The table below lists the ionisation energy and band gap of 10 films with (11-20) faces, as calculated with PBE+D3(BJ) in SIESTA. The calculations were performed on structures that had been relaxed beforehand with r2SCAN.

```
crystal           crystal structure    film  ionisation energy (eV)  band gap (eV)
CaClF(11-20)               P6_3/mmc   5.9 Å                     6.3          5.176
MgZnSe2(11-20)                 P3m1   6.2 Å                     6.0          2.778
Al2AsP(11-20)                   R3m   3.9 Å                     5.7          2.197
NaBiS2(11-20)                  R-3m   8.1 Å                     4.5          1.863
In3AsP2(11-20)                 P3m1   4.3 Å                     5.2          1.841
CaSb2O6(11-20)                P-31m   8.0 Å                     6.9          1.783
GaAlAs2(11-20)                  R3m  12.2 Å                     5.0          1.032
CaAgAs(11-20)              P6_3/mmc   4.4 Å                     3.7          0.667
InB3Sb2P2(11-20)                R3m   7.4 Å                     4.9          0.627
CsCd4P3(11-20)                 R-3m   6.5 Å                     3.8          0.354
```

A tendency is apparent: where the band gap is larger, the ionisation energy is usually higher as well. This does not hold for Al2AsP(11-20) and CaSb2O6(11-20). The band gap is 2.197 eV for Al2AsP(11-20) and 1.783 eV for CaSb2O6(11-20), whereas the ionisation energy is 5.7 eV for Al2AsP(11-20) and 6.9 eV for CaSb2O6(11-20), so that the ionisation energy of Al2AsP(11-20) is lower. The comparison of NaBiS2(11-20) with GaAlAs2(11-20) also runs counter to the tendency, since NaBiS2(11-20) has a larger band gap than GaAlAs2(11-20), 1.863 eV against 1.032 eV, but its ionisation energy of 4.5 eV is lower than the 5.0 eV found for GaAlAs2(11-20). At 6.9 eV, the ionisation energy of CaSb2O6(11-20) is the highest in this set. That of CaAgAs(11-20), at 3.7 eV, is the lowest.